## Table of change in volume per atom and distance to the site's neighbours for point defects in crystals that contain oxygen

Below are 9 point defects in crystals that contain oxygen with their change in volume per atom and distance to the site's neighbours. The values come from calculations with MACE-MPA-0, run in MACE.

```
crystal      crystal structure                      defect  change in volume (%)  mean distance to neighbours (Å)
CaCO3                     R-3c                    16.7% Al                  4.11                            1.700
ScBO3                     R-3c  Zn-doped, cell of 40 atoms                  3.72                            1.850
Ba4LaRu3O12               C2/m  Mn-doped, cell of 40 atoms                 −0.25                            1.966
Ba2TiSnO6                Fm-3m  Sb-doped, cell of 40 atoms                  1.64                            2.012
BaNaHfNbO6               F-43m  Ta-doped, cell of 40 atoms                 −0.21                            2.014
InGaZnO4                   R3m  Mn-doped, cell of 28 atoms                  0.94                            2.098
MgZn5O6                   C222   S-doped, cell of 24 atoms                  3.72                            2.264
ZnO                   wurtzite                    12.5% Te                  6.99                            2.322
La3ScO6                   Amm2                     16.7% F                  2.09                            2.733
```

There is no clear link between the distance to the site's neighbours and the change in volume per atom here. The distance to the site's neighbours ranges from 1.700 Å for CaCO3 with 16.7% Al to 2.733 Å for La3ScO6 with 16.7% F.